Films with (100) faces compared by mean nearest-neighbour distance and surface energy

For 14 films with (100) faces, the mean nearest-neighbour distance and surface energy given here were calculated with MACE-MPA-0, using MACE.

```
crystal         crystal structure    film  mean nearest-neighbour distance (Å)  surface energy (J/m²)
NiPtSi2(100)               Pmn2_1   5.3 Å                                2.332                  1.590
MnAlGe(100)                P4/nmm   9.6 Å                                2.483                  1.423
Sr2ZrHfO6(100)               I4/m  11.5 Å                                2.142                  1.087
SrCu2Ge2(100)              I4/mmm   8.4 Å                                2.601                  0.880
KNi2Se2(100)               I4/mmm   7.7 Å                                2.518                  0.183
TiCrSi2(100)                 Imm2   7.4 Å                                2.457                  1.943
AlGa2N3(100)               Cmc2_1  14.2 Å                                1.902                  1.599
Fe3Ni2Pt(100)                C2/m   3.8 Å                                2.440                  2.210
Ga5SbP4(100)                 Imm2   4.0 Å                                2.353                  0.553
WMoSi4(100)                  C2/m   7.9 Å                                2.571                  2.311
BaY2NiO5(100)                Immm   5.6 Å                                2.181                  1.314
MgCd4Te5(100)                Imm2   4.7 Å                                2.777                  0.169
WMo4(100)                    C2/m  19.4 Å                                2.698                  3.153
CeGaNi2As(100)               I4mm   8.1 Å                                2.468                  1.148
```

With 2.777 Å, MgCd4Te5(100) shows the largest mean nearest-neighbour distance of the set, while AlGa2N3(100), with 1.902 Å, shows the smallest. The mean nearest-neighbour distance does not appear to follow the surface energy in any systematic way for the crystals listed here.